We calculated the densities of states near the Fermi level of 11 crystals that contain silicon. The method was PBE, and the program was Elk 10.4.9. The results fill the table below. The structures themselves were not relaxed here. That was done before, with PBEsol. Unlike the other values, the mean atomic mass is fixed by the formula alone.

| crystal | structure | mean atomic mass (u) | DOS within 0.2 eV of the Fermi level (states/eV per atom) |
|---|---|---|---|
| Co3Mo3SiGe2 | P-6 | 71 | 1.272 |
| TiSi2 | fluorite | 35 | 1.110 |
| ZrW2Si2 | I4/mmm | 103 | 0.781 |
| Ta3SiGe4 | P-43m | 108 | 0.677 |
| ZrNbSi | P3m1 | 71 | 0.629 |
| ZrTaSi2 | P2_1/m | 82 | 0.458 |
| VSi2 | I4/mmm | 36 | 0.401 |
| ZrTi3Si2Ge2 | Pm | 55 | 0.371 |
| BaSi2 | CdI2 type | 64 | 0.356 |
| W2SiC | P-6m2 | 102 | 0.324 |
| PdPtSi2 | Pmn2_1 | 89 | 0.231 |

In this set, the density of states near the Fermi level does not track the mean atomic mass. The two seem unrelated.